The table below lists the band gap, electron affinity and ionisation energy of 7 films that contain tin, calculated with r2SCAN in VASP 6.6.1. The structures used here are those obtained from a relaxation with PBE.

\begin{tabular}{lrrrrr}
\hline
crystal & crystal structure & film & band gap (eV) & electron affinity (eV) & ionisation energy (eV) \\
\hline
SnF2(001) & P4\_12\_12 & 10.6 Å & 3.6 & 2.298 & 5.8 \\
SnPbSe2(100) & P4/nmm & 4.3 Å & 1.5 & 3.390 & 4.9 \\
SnPb4Se5(100) & I4/mmm & 8.8 Å & 1.1 & 3.582 & 4.7 \\
Sn4PbSe5(100) & I4/mmm & 8.6 Å & 1.0 & 3.734 & 4.7 \\
Ge2SnTeSe2(11-20) & P3m1 & 4.2 Å & 1.2 & 3.902 & 5.1 \\
SnPbSeS(11-20) & R3m & 6.4 Å & 0.5 & 3.908 & 4.5 \\
SnSiO4(110) & I4\_1/amd & 11.6 Å & 2.3 & 6.003 & 8.3 \\
\hline
\end{tabular}

SnF2(001) shows the largest band gap, 3.6 eV, whereas SnPbSeS(11-20) shows the smallest, 0.5 eV. There is a general tendency for the band gap to be larger in crystals whose ionisation energy is higher. Ge2SnTeSe2(11-20) and SnPbSe2(100) run against this tendency. Ge2SnTeSe2(11-20) has the higher ionisation energy of the two (5.1 eV against 4.9 eV), yet its band gap is smaller (1.2 eV against 1.5 eV). The 4 crystals that contain lead have a mean band gap of 1.0 eV, the remaining ones a mean of 2.4 eV.